For 11 crystals that contain lithium, the table gives the Poisson's ratio, elastic constant C13 and maximum zone-centre phonon frequency without LO shift as calculated in VASP at the LDA level. Whether all of these crystals can be made is not shown by such calculations. Some exist only on paper.

| crystal | structure | Poisson's ratio | C13 (GPa) | max. phonon at Γ, no LO shift (cm⁻¹) |
|---|---|---|---|---|
| LiTaO2 | P6_3/mmc | 0.23 | 54.5 | 693.27 |
| LiAuSn2 | P-3m1 | 0.32 | 21.5 | 410.62 |
| Li5Br2Cl3 | R-3m | 0.23 | 20.6 | 400.51 |
| BaLiTeF | P4/nmm | 0.26 | 34.1 | 376.83 |
| Li2ZrMoO6 | R-3 | 0.26 | 109.5 | 869.78 |
| LiAlTe2 | R-3m | 0.21 | 18.3 | 344.98 |
| LiBiF4 | R-3m | 0.34 | 42.9 | 458.22 |
| Li2NbBiO6 | R3 | 0.32 | 26.1 | 727.78 |
| LiBS2 | P3m1 | 0.35 | 24.1 | 934.66 |
| LiAlSe2 | R-3m | 0.20 | 21.7 | 410.90 |
| BaLi5 | P6/mmm | 0.36 | 10.5 | 339.81 |

The elastic constant C13 and the maximum zone-centre phonon frequency without LO shift tend to rise together: a higher elastic constant C13 usually comes with a higher maximum zone-centre phonon frequency without LO shift. The tendency does not hold for LiTaO2 and LiBS2. Although LiTaO2 has a higher elastic constant C13 (54.5 GPa against 24.1 GPa), its maximum zone-centre phonon frequency without LO shift of 693.27 cm⁻¹ is lower than the 934.66 cm⁻¹ of LiBS2. Of all entries, LiBS2 has the highest maximum zone-centre phonon frequency without LO shift (934.66 cm⁻¹) and BaLi5 the lowest maximum zone-centre phonon frequency without LO shift (339.81 cm⁻¹).